# Table of band gaps for crystals of space group R-3m

Here we look at 10 crystals of space group R-3m. Their band gaps were calculated with PBE in Elk and are given in the table. The column with the mean atomic mass needs no calculation, since the formula fixes it.

| crystal | mean atomic mass (u) | band gap (eV) |
|---|---|---|
| NbW4 | 166 | 0.00 |
| InTl | 160 | 0.00 |
| CdHg | 156 | 0.00 |
| Pb2TeS | 144 | 0.64 |
| CsBiO2 | 93 | 0.79 |
| TiIn | 81 | 0.00 |
| TiWN2 | 65 | 0.00 |
| ScInN2 | 47 | 1.87 |
| Mg2SeS | 40 | 1.94 |
| Li2BrCl | 32 | 5.01 |

The band gap and the mean atomic mass mostly move in opposite directions here. The tendency does not hold everywhere. Compare Pb2TeS and TiWN2: the band gap is 0.64 eV for Pb2TeS and 0.00 eV for TiWN2, while the mean atomic mass is 144 u for Pb2TeS and 65 u for TiWN2, so the mean atomic mass of Pb2TeS is higher.